Table of maximum atomic spin moment and maximum gap near the Fermi level for point defects in crystals that contain nitrogen

Entries: 17 point defects in crystals that contain nitrogen. For each, maximum atomic spin moment and maximum gap near the Fermi level as calculated with PBEsol (GPAW 26.7.0).

| crystal | crystal structure | defect | max. spin moment of an atom (μB) | max. gap near the Fermi level (eV) |
|---|---|---|---|---|
| NaNO3 | R-3c | Ge-doped, cell of 30 atoms | 0.129 | 3.0 |
| AlN | wurtzite | N vacancy, cell of 35 atoms | 0.051 | 2.7 |
| AlBN2 | P3m1 | N vacancy (1-fold site), cell of 35 atoms | 0.103 | 2.7 |
| Si3N4 | P31c | N interstitial, cell of 29 atoms | 0.185 | 2.5 |
| MgSiN2 | Pna2_1 | N vacancy (site 2 of 2), cell of 31 atoms | 0.140 | 2.1 |
| Ge2SiN4 | I-42d | In-doped, cell of 28 atoms | 0.057 | 2.1 |
| Zn3MoN4 | Pmn2_1 | O-doped, cell of 32 atoms | 0.295 | 2.0 |
| Al5BN6 | R3 | Pb-doped, cell of 48 atoms | 0.133 | 1.8 |
| ScAl5N6 | Cm | Si-doped, cell of 36 atoms | 0.196 | 1.8 |
| Si2GeN4 | Pm | Sb-doped, cell of 28 atoms | 0.156 | 1.8 |
| Si3Ge3N8 | P-6 | 6.25% C | 0.228 | 1.7 |
| Si5GeN8 | I-4 | N vacancy (next to 3 Si), cell of 27 atoms | 0.166 | 1.2 |
| Si4SeN4O | Cm | N vacancy (site 2 of 2), cell of 29 atoms | 0.152 | 1.1 |
| Mg4TiN4 | P-43m | 25% C | 0.217 | 1.1 |
| Mg2GeSnN4 | Pc | 25% Cu | 0.467 | 0.8 |
| MnN2O6 | Pa-3 | Cr-doped, cell of 36 atoms | 4.345 | 0.8 |
| Na3NO3 | I4cm | 8.33% F | 0.263 | 0.6 |

Range of maximum gap near the Fermi level: from 0.6 eV for Na3NO3 with 8.33% F to 3.0 eV for Ge-doped NaNO3. In most rows a larger maximum atomic spin moment goes with a smaller maximum gap near the Fermi level. Exception: O-doped Zn3MoN4 has the larger maximum atomic spin moment (0.295 μB vs 0.152 μB for the N vacancy in Si4SeN4O), but its maximum gap near the Fermi level is larger (2.0 eV vs 1.1 eV). Crystals that contain aluminium: 4, mean maximum gap near the Fermi level 2.2 eV. All others: mean 1.6 eV.